### Computed elastic constant C12, Debye temperature, elastic constant C33 and Poisson's ratio across crystals of three elements

This table collects 17 crystals of three elements. Their elastic constant C12, Debye temperature, elastic constant C33 and Poisson's ratio were calculated with UPET at the PET-OMAD-S level.

| crystal | structure | C12 (GPa) | elastic Debye temperature (K) | C33 (GPa) | Poisson's ratio |
|---|---|---|---|---|---|
| Al5GaN6 | P4/mmm | 19.9 | 1052.31 | 414 | 0.1873 |
| AlGa5N6 | P3m1 | 131.8 | 632.97 | 366 | 0.2646 |
| VW4Si10 | I4/mmm | 125.7 | 594.02 | 495 | 0.1862 |
| TaNbB2 | P4/mmm | 170.2 | 575.90 | 525 | 0.2161 |
| Ta4NbC5 | I4/mmm | 278.5 | 505.66 | 636 | 0.2839 |
| ZrFe2Si2 | I4/mmm | 116.8 | 504.02 | 277 | 0.3018 |
| Ta6CN2 | P312 | 171.0 | 409.23 | 429 | 0.2837 |
| AlIn6N7 | I-4m2 | 67.7 | 395.02 | 179 | 0.3244 |
| Ga3SbP2 | I-4m2 | 28.0 | 319.94 | 100 | 0.2687 |
| Ta2CuRu | P4mm | 214.7 | 305.78 | 308 | 0.3478 |
| ZnAl2Se4 | I-4 | 27.7 | 284.21 | 69 | 0.2332 |
| Ti2TaW3 | P3m1 | 169.9 | 268.69 | 272 | 0.3660 |
| Sr2HgH6 | I4/mmm | 9.6 | 268.03 | 60 | 0.2816 |
| NaLiTe | P4/nmm | 7.8 | 229.61 | 40 | 0.2454 |
| NaAgCl2 | P3m1 | 25.5 | 211.34 | 45 | 0.3416 |
| GaInTe2 | P4/mmm | 39.8 | 185.75 | 81 | 0.3314 |
| Ge5SnPb4 | I-4 | 33.0 | 153.61 | 54 | 0.3470 |

As a rule of thumb for this set, the higher the Debye temperature, the higher the elastic constant C33, with some exceptions. One exception is Al5GaN6. Its Debye temperature is higher than that of Ta4NbC5 (1052.31 K against 505.66 K), yet its elastic constant C33 is lower (414 GPa against 636 GPa). AlGa5N6 and TaNbB2 form another exception. The Debye temperature of AlGa5N6 is 632.97 K and that of TaNbB2 is 575.90 K, so AlGa5N6 has the higher Debye temperature of the two. Its elastic constant C33, however, is lower: 366 GPa for AlGa5N6 against 525 GPa for TaNbB2. Of all entries, Ge5SnPb4 has the lowest Debye temperature and Al5GaN6 the highest, at 153.61 K and 1052.31 K respectively.